## Films that contain bismuth and their calculated ionisation energy, electron affinity and band gap

Using PBEsol in GPAW, we obtain the ionisation energy, electron affinity and band gap of 7 films that contain bismuth. The table below lists the results. The calculations start from crystal structures relaxed with r2SCAN.

```
crystal          crystal structure    film  ionisation energy (eV)  electron affinity (eV)  band gap (eV)
Sc2BiP(11-20)             P6_3/mmc   3.8 Å                    5.37                   4.771           0.60
BiAsSe(110)                   Pnma   7.0 Å                    4.51                   4.157           0.36
KBiS2(11-20)                  R-3m   8.3 Å                    4.42                   2.425           2.00
NaBiF6(001)                  Fm-3m   4.3 Å                    9.39                   6.219           3.17
Na3BiO4(010)                  P2/c  13.4 Å                    4.72                   3.731           0.99
BiSeI(010)                    Pnma   6.3 Å                    5.28                   3.927           1.35
Al2InBi2As(010)                 Cm   4.5 Å                    4.69                   3.398           1.30
```

NaBiF6(001) has the highest ionisation energy in the table, 9.39 eV, and KBiS2(11-20) has the lowest, 4.42 eV. The table shows a general tendency for the electron affinity to increase along with the ionisation energy, although not in every case. Na3BiO4(010) and BiAsSe(110) go against this tendency: Na3BiO4(010) has the higher ionisation energy (4.72 eV against 4.51 eV), yet its electron affinity is smaller (3.731 eV against 4.157 eV).